The following table gives the density of states near the Fermi level and Fermi velocity for 7 crystals that contain sulfur. These values come from PBEsol calculations carried out in FLEUR. Structural relaxation had been carried out with PBE+D3(BJ) before the present calculations. Unlike the other columns, the mean atomic mass is derived from the formula rather than calculated.

```
crystal           DOS within 0.2 eV of the Fermi level (states/eV per atom)  mean atomic mass (u)  mean Fermi velocity (×10⁵ m/s)
TiS2 (CdI2 type)                                                      0.195                 37.33                             3.5
NbS2 (CdI2 type)                                                      0.541                 52.34                             4.9
NbS2 (R-3m)                                                           0.561                 52.34                             4.6
VS2 (CdI2 type)                                                       0.674                 38.35                             3.5
GaAgSeS (R3m)                                                         0.812                 72.16                             3.6
NbS2 (R3m)                                                            0.851                 52.34                             2.6
TaS2 (fluorite)                                                       1.335                 81.69                             3.1
```

- The density of states near the Fermi level is highest for TaS2 (1.335 states/eV per atom) and lowest for TiS2 (0.195 states/eV per atom).
- Crystals with a higher density of states near the Fermi level tend to have a higher mean atomic mass as well.
- The trend does not hold for VS2 and NbS2 (CdI2 type). Although the density of states near the Fermi level of VS2 is higher (0.674 states/eV per atom compared with 0.541 states/eV per atom), its mean atomic mass is lower, at 38.35 u against 52.34 u.